Below are the maximum gap near the Fermi level and maximum atomic spin moment of 9 point defects in crystals that contain gallium, all calculated with PBE in GPAW 26.7.0.

| crystal | crystal structure | defect | max. gap near the Fermi level (eV) | max. spin moment of an atom (μB) |
|---|---|---|---|---|
| Ga2TeSe | – | Se-on-Ga antisite (next to 1 Ga and 3 Te), sheet, cell of 64 atoms | 0.290 | 0.16 |
| GaInS3 | Cm | 16.7% Cd | 0.388 | 0.28 |
| Li2AlGaTe4 | I-4 | 25% Br | 0.790 | 0.19 |
| AlGaS3 | C2/m | 16.7% Ge | 0.892 | 0.13 |
| MnGa2S4 | I-4 | 10% Zn | 0.943 | 4.08 |
| GaInTe2 | – | In vacancy (site 2 of 2), sheet, cell of 35 atoms | 1.005 | 0.12 |
| Ga2HgSe4 | I-4 | 25% Ti | 1.023 | 0.60 |
| GaS | – | S-on-Ga antisite, sheet, cell of 36 atoms | 1.371 | 0.27 |
| ScAlGa2N4 | P-42m | 25% C | 1.387 | 0.22 |

In terms of maximum atomic spin moment, the range runs from 0.12 μB for the In vacancy in GaInTe2 up to 4.08 μB for MnGa2S4 with 10% Zn. Between the maximum atomic spin moment and the maximum gap near the Fermi level there is no clear connection in these results.